# Computed maximum atomic spin moments for crystals of two elements

For 11 crystals of two elements, we calculated the maximum atomic spin moments with LDA, using Quantum ESPRESSO 7.5, and the results are collected in the table below. All structures had previously been relaxed with PBEsol, a different method from the one used for the properties. The mean atomic mass listed here is fixed by the formula and is therefore not an outcome of the calculations.

```
crystal	structure	mean atomic mass (u)	max. spin moment of an atom (μB)
CoPt	R-3m	127.01	1.77
Fe2Mo	P6_3/mmc	69.21	0.91
FeF2	rutile	31.28	3.40
Cu3O4	Fd-3m	36.38	0.21
NiCu3	R-3m	62.33	0.00
Ni3Cu4	I4/mmm	61.47	0.39
TiCd2	P6_3/mmc	90.90	0.94
Co3Ir	P4/mmm	92.25	1.71
Co3Cu	P4/mmm	60.09	1.61
ZrFe2	cubic Laves	67.64	1.64
CrAs	NiAs type	63.46	2.01
```

The largest maximum atomic spin moment in the table belongs to FeF2 (3.40 μB), and the smallest belongs to NiCu3 (0.00 μB). Within this table, the mean atomic mass and the maximum atomic spin moment show no clear relation to each other.